The 11 crystals of two elements in the table are listed with their formation energy and volume per atom. These were obtained from calculations with MACE-MPA-0 in MACE 0.3.16. The mean atomic mass requires no calculation beyond the formula.

| crystal | mean atomic mass (u) | formation energy (eV/atom) | volume per atom (Å³) |
|---|---|---|---|
| GeSn4 (R-3m) | 109.49 | 0.0362 | 33.15 |
| KIn4 (I4/mmm) | 99.68 | -0.1416 | 31.91 |
| Zr3Hf (P6_3/mmc) | 113.04 | -0.0005 | 23.18 |
| TiS (zinc blende) | 39.96 | -0.9539 | 19.88 |
| Rh2Sb (antifluorite) | 109.19 | -0.3391 | 18.23 |
| AgRh3 (P4/mmm) | 104.15 | 0.1487 | 15.04 |
| CoAg (Cmmm) | 83.40 | 0.4888 | 14.84 |
| AlRh (P3m1) | 64.95 | -0.4081 | 14.58 |
| Al4Co (I4/m) | 33.37 | -0.1763 | 14.02 |
| Ti2C (R-3m) | 35.91 | -0.6894 | 13.16 |
| NiRu (R-3m) | 79.88 | 0.1722 | 12.59 |

Crystals with a larger volume per atom mostly have a higher mean atomic mass as well. An exception: TiS, with a larger volume per atom than CoAg (19.88 Å³ against 14.84 Å³), has a mean atomic mass of 39.96 u, which is lower than the 83.40 u of CoAg. The largest volume per atom belongs to GeSn4 (33.15 Å³), the smallest volume per atom to NiRu (12.59 Å³).